For 8 crystals that contain fluorine I calculated the band gaps with PBE, using GPAW 26.7.0, and collected the results below. The geometries used here were relaxed with LDA first. The mean atomic mass is simply taken from each formula and isn't part of the calculated results.

```
crystal,structure,band gap (eV),mean atomic mass (u)
KHF2,I4/mcm,7.65,19.53
K2SiF6,Fm-3m,8.16,24.47
TiOF2,P4/mmm,2.23,25.47
CaF2,fluorite,7.70,26.02
TiClF,P6_3/mmc,0.00,34.10
Cu2NF,P-4m2,0.00,40.02
ZrTiCl2F2,P-3m1,0.00,41.33
Ag2F,CdI2 type,0.00,78.25
```

Band gap and mean atomic mass tend to move in opposite directions here. The crystals with a larger band gap mostly show a lower mean atomic mass. This does not hold for K2SiF6 and KHF2, though: the band gap of K2SiF6 is larger (8.16 eV compared with 7.65 eV), yet its mean atomic mass is higher than that of KHF2 (24.47 u compared with 19.53 u). Averaged over the 3 crystals that contain titanium, the band gap is 0.74 eV. For the rest it is 4.70 eV.